# Results for crystals of space group I4/mcm that contain selenium: lattice parameter a, maximum zone-centre phonon frequency without LO shift and minimum optical phonon frequency

The following table gives 11 crystals of space group I4/mcm that contain selenium together with their lattice parameter a, maximum zone-centre phonon frequency without LO shift and minimum optical phonon frequency, as obtained from PET-OMAD-S calculations run in UPET 0.3.1.

| crystal | a (Å) | max. phonon at Γ, no LO shift (cm⁻¹) | min. optical phonon at Γ (cm⁻¹) |
|---|---|---|---|
| CsInSe2 | 8.5249 | 225 | 47.7 |
| KInSe2 | 8.0068 | 228 | 62.3 |
| GaTlSe2 | 7.9584 | 264 | 16.8 |
| InSe | 7.9325 | 230 | −30.9 |
| InSbSe2 | 7.6538 | 158 | −37.5 |
| NaInSe2 | 7.6281 | 235 | 53.5 |
| AlInSe2 | 7.6223 | 234 | −109.4 |
| NaPdPSe4 | 7.4607 | 447 | 32.3 |
| ZnPbSe2 | 7.4005 | 220 | −39.2 |
| InAgSe2 | 7.3819 | 239 | −61.7 |
| LiInSe2 | 7.3804 | 241 | −134.2 |

The lattice parameter a is largest for CsInSe2 (8.5249 Å) and smallest for LiInSe2 (7.3804 Å). If you sort the table by minimum optical phonon frequency, you will find that a higher minimum optical phonon frequency generally means a larger lattice parameter a. NaInSe2 and GaTlSe2 are an example that does not fit. Although the minimum optical phonon frequency of NaInSe2 is higher (53.5 cm⁻¹, versus 16.8 cm⁻¹ for GaTlSe2), its lattice parameter a is smaller (7.6281 Å, versus 7.9584 Å). Comparing NaPdPSe4 with InSbSe2 gives another counterexample. The minimum optical phonon frequency of NaPdPSe4, at 32.3 cm⁻¹, is higher than the −37.5 cm⁻¹ of InSbSe2, whereas its lattice parameter a, at 7.4607 Å, is smaller than the 7.6538 Å found for InSbSe2. Compare LiInSe2 7.3804 Å, NaInSe2 7.6281 Å, KInSe2 8.0068 Å. These crystals differ in one element only, taken from successive periods of the same group, and each step down brings a rise in lattice parameter a. In the table of phonon frequencies, a negative entry is how an imaginary frequency is usually written. An imaginary frequency means that the structure is not stable in this form.